## Band gap and ionisation energy across films that contain aluminium

The following table covers 9 films that contain aluminium and gives their band gap and ionisation energy as calculated with PBE0@PBE in GPAW 26.7.0. Before these runs, PBEsol relaxes each crystal structure.

```
crystal           crystal structure    film  band gap (eV)  ionisation energy (eV)
AlIn2Sb3(11-20)                P3m1   6.8 Å            1.2                   5.329
AlP(110)                zinc blende   5.8 Å            1.7                   6.415
AlGaIn3As5(010)                  Cm   8.4 Å            2.3                   5.712
Al4N3F3(100)                     C2   4.1 Å            2.4                   5.665
Al2In2As3P(010)                  Cm   4.1 Å            3.1                   6.178
Al2InAsP2(11-20)               P3m1   4.0 Å            3.4                   6.492
LiAlO2(11-20)                  R-3m   4.2 Å            4.9                   6.934
Li3Al2GaO6(100)                C2/m  13.0 Å            4.9                   6.724
Al2O3(0001)                    R-3c   8.7 Å            7.3                   8.383
```

The band gap and the ionisation energy mostly increase together across the table. Al4N3F3(100) and AlP(110) go the other way. Al4N3F3(100) has the larger band gap, 2.4 eV against 1.7 eV, and still its ionisation energy is lower, 5.665 eV against 6.415 eV. Averaged over the 3 crystals that contain oxygen, the band gap is 5.7 eV. The other crystals average 2.4 eV.